### Table: Fermi velocity, density, density of states at the Fermi level and volume per atom for crystals that contain titanium

We look at 6 crystals that contain titanium in this table. The columns hold the Fermi velocity, density, density of states at the Fermi level and volume per atom. Every value was calculated with the unnamed code using r2SCAN+D3(BJ).

| crystal | mean Fermi velocity (×10⁵ m/s) | density (g/cm³) | DOS at the Fermi level (states/eV per atom) | volume per atom (Å³) |
|---|---|---|---|---|
| TiSi2 (Immm) | 6.857 | 4.220 | 0.401 | 13.646 |
| TiV (Cmmm) | 3.095 | 5.579 | 1.921 | 14.705 |
| TiGe2 (Immm) | 6.344 | 6.826 | 0.510 | 15.660 |
| TiAl2 (I4/mmm) | 5.971 | 3.598 | 0.456 | 15.666 |
| TiNb (Cmmm) | 3.680 | 6.821 | 1.601 | 17.135 |
| TiTa (Cmmm) | 3.667 | 11.028 | 1.672 | 17.227 |

A rough rule holds in this set. A higher density of states at the Fermi level tends to come with a lower Fermi velocity. Treat it as a tendency only. Not every pair follows the trend. For TiGe2 the density of states at the Fermi level is 0.510 states/eV per atom and the Fermi velocity is 6.344 ×10⁵ m/s. For TiAl2 they are 0.456 states/eV per atom and 5.971 ×10⁵ m/s. So TiGe2 has the higher density of states at the Fermi level, but its Fermi velocity is higher.

Which crystal has the highest density of states at the Fermi level? It is TiV, at 1.921 states/eV per atom. The lowest belongs to TiSi2, at 0.401 states/eV per atom. Now follow one group of the periodic table: TiV 1.921 states/eV per atom, TiNb 1.601 states/eV per atom, TiTa 1.672 states/eV per atom. Only one element changes, moving down the group. The density of states at the Fermi level does not rise or fall all the way.